Crystals that contain zinc compared by formation energy, volume per atom, density and band gap

We calculated the formation energy, volume per atom, density and band gap of 10 crystals that contain zinc with PBEsol. The calculations used Quantum ESPRESSO. The table gives the results.

| crystal | formation energy (eV/atom) | volume per atom (Å³) | density (g/cm³) | band gap (eV) |
|---|---|---|---|---|
| Mg5ZnS6 (Cmmm) | -1.3348 | 17.10 | 3.07 | 1.3 |
| MgZnTeSe (Pmm2) | -0.7350 | 27.20 | 4.52 | 1.2 |
| LiMgMn3ZnO8 (R3m) | -1.9696 | 9.77 | 4.73 | 0.0 |
| ZnCd3SeS3 (R3m) | -0.6393 | 24.05 | 4.99 | 1.0 |
| ZnCd3Se2S2 (Cm) | -0.6146 | 24.96 | 5.19 | 0.8 |
| Zn3Cd3SnSe7 (R3m) | -0.5073 | 26.37 | 5.42 | 0.5 |
| Zr2ZnCuSi4 (P-4m2) | -0.6045 | 15.28 | 5.76 | 0.0 |
| ZnCd3Hg4Te8 (Cm) | -0.2344 | 33.73 | 6.85 | 0.0 |
| MgZn2Ag (Heusler) | -0.0680 | 15.68 | 6.96 | 0.0 |
| ZnNiSb (half-Heusler) | -0.2292 | 16.66 | 8.17 | 0.0 |

MgZn2Ag has the highest formation energy, -0.0680 eV/atom. LiMgMn3ZnO8 has the lowest formation energy, -1.9696 eV/atom. Crystals with a higher density tend to have a higher formation energy.

LiMgMn3ZnO8 and Mg5ZnS6 go against this trend. The density of LiMgMn3ZnO8 is higher (4.73 g/cm³ against 3.07 g/cm³). Yet its formation energy is lower: -1.9696 eV/atom against -1.3348 eV/atom. For the 4 crystals that contain magnesium, the formation energy averages -1.0269 eV/atom. The remaining crystals average -0.4716 eV/atom. Measured band gaps are usually larger than those calculated with PBEsol.